Calculations with PBE in VASP gave the density of states near the Fermi level and substitution energy of the 14 point defects in crystals that contain sodium listed here.

| crystal | crystal structure | defect | DOS within 0.4 eV of the Fermi level (states/eV per atom) | substitution energy (eV) |
|---|---|---|---|---|
| NaAlGe | P4/nmm | Sn-doped, cell of 24 atoms | 0.173 | 0.313 |
| NaAlSi | Cmme | Cu-doped, −1% biaxial strain in the (110) plane, cell of 24 atoms | 0.223 | 0.675 |
| Na3InO2 | Pmmm | Pb-doped, cell of 24 atoms | 0.238 | -0.007 |
| NaAu2 | cubic Laves | Cd-doped, cell of 24 atoms | 0.259 | 0.662 |
| NaSc2AgTe2Se2 | P4/mmm | Mg-doped, cell of 32 atoms | 0.264 | -1.736 |
| NaSn2As2 | R-3m | Pb-doped, cell of 35 atoms | 0.270 | 0.950 |
| BaNaP6 | Cm | Ta-doped, cell of 32 atoms | 0.287 | 1.375 |
| NaTiO2 | R-3m | Zr-doped, cell of 28 atoms | 0.293 | -0.410 |
| NaAgSn | P6_3/mmc | In-doped, cell of 36 atoms | 0.379 | 0.032 |
| NaBi | P4/mmm | Ti-doped, cell of 32 atoms | 0.404 | 0.776 |
| NaAg2 | cubic Laves | W-doped, cell of 24 atoms | 0.499 | 5.521 |
| Na2Re2AsP | P4mm | S-doped, +3% biaxial strain in the (001) plane, cell of 24 atoms | 0.537 | 0.378 |
| NaLiFe2As2 | P4mm | P-doped, cell of 24 atoms | 0.602 | -0.658 |
| NaFeAs | P4/nmm | Cd-doped, cell of 24 atoms | 0.674 | 0.863 |

At 0.674 states/eV per atom, Cd-doped NaFeAs showed the highest density of states near the Fermi level of the table. Sn-doped NaAlGe showed the lowest density of states near the Fermi level, at 0.173 states/eV per atom. No clear relation between substitution energy and density of states near the Fermi level was seen in this table. Averaged over the 4 crystals that contain arsenic, the density of states near the Fermi level was 0.521 states/eV per atom. For the remaining crystals the mean was 0.302 states/eV per atom. The pure elements served as the reservoir for exchanged atoms, and the defects were neutral.